Crystals of four elements: calculated minimum direct gaps

Calculated values of the minimum direct gaps are presented for 7 crystals of four elements. The calculations were carried out with Quantum ESPRESSO 7.5 at the LDA level. The calculations employ structures relaxed in advance with PBEsol. The mean atomic mass listed in the table is obtained from the composition alone and not from the calculations.

| crystal | mean atomic mass (u) | minimum direct gap (eV) |
|---|---|---|
| ScGaSi2O7 (C2) | 25.7 | 4.092 |
| Al2GaIn3N6 (P31m) | 46.0 | 0.784 |
| NaAg2PS4 (I-42m) | 49.7 | 1.825 |
| Be3HgSeS3 (P3m1) | 50.3 | 1.038 |
| K2SrTa2O7 (I4/mmm) | 53.3 | 2.442 |
| GaInCu2S4 (I-4) | 55.0 | 0.293 |
| Ba2HfTiO6 (Amm2) | 59.7 | 3.023 |

For the crystals listed, knowledge of the mean atomic mass gives little indication of the minimum direct gap.